# Elastic constant C12, maximum zone-centre phonon frequency without LO shift, Debye temperature and longitudinal speed of sound in crystals of space group R3m, calculated values

The table holds 17 crystals of space group R3m. It lists their elastic constant C12, maximum zone-centre phonon frequency without LO shift, Debye temperature and longitudinal speed of sound. UPET was used to compute these with PET-OMat-S. Calculations of this kind do not show whether all of these crystals can be made. Some exist only on paper.

| crystal | C12 (GPa) | max. phonon at Γ, no LO shift (cm⁻¹) | elastic Debye temperature (K) | longitudinal speed of sound (km/s) |
|---|---|---|---|---|
| Ta3WMo3 | 179.7 | 234 | 313.6 | 4.895 |
| FeCo2Pd2 | 125.5 | 253 | 239.4 | 4.630 |
| CdSiAs2 | 50.4 | 381 | 199.3 | 3.860 |
| NbCu3Se3S | 20.0 | 400 | 247.8 | 3.614 |
| Al5Sb4P | 33.8 | 410 | 300.7 | 4.894 |
| Al8SbAs2P5 | 44.8 | 454 | 433.1 | 6.510 |
| ZrTiNb2N4 | 157.0 | 536 | 595.3 | 7.556 |
| ZrHf2Ti2N5 | 147.6 | 542 | 587.1 | 6.911 |
| Hf2Ti2NbN5 | 161.1 | 546 | 575.0 | 6.890 |
| Zr2Hf2CN3 | 135.3 | 596 | 542.3 | 6.497 |
| Al2PN | 52.0 | 633 | 631.4 | 8.398 |
| TiWMoC2 | 101.8 | 635 | 502.4 | 6.275 |
| YSc3AlN5 | 119.4 | 647 | 759.9 | 8.803 |
| Ta2GaC | 113.6 | 657 | 393.4 | 5.110 |
| MgAlInO4 | 116.8 | 686 | 555.6 | 7.177 |
| AlGaIn3N5 | 85.7 | 736 | 457.6 | 6.113 |
| B4SbAsP2 | 56.6 | 771 | 678.6 | 7.864 |

Crystals with a higher Debye temperature mostly have a higher longitudinal speed of sound as well. This is a tendency, not a strict rule. TiWMoC2 and Al8SbAs2P5 go against this tendency. TiWMoC2 has the higher Debye temperature, 502.4 K against 433.1 K. Yet its longitudinal speed of sound is lower, 6.275 km/s against 6.510 km/s.

Of all crystals here, YSc3AlN5 has the highest longitudinal speed of sound. Its value is 8.803 km/s. The lowest longitudinal speed of sound is that of NbCu3Se3S, at 3.614 km/s. Split the table by whether the crystals contain nitrogen. The 7 that do have a mean longitudinal speed of sound of 7.310 km/s. The rest have 5.483 km/s.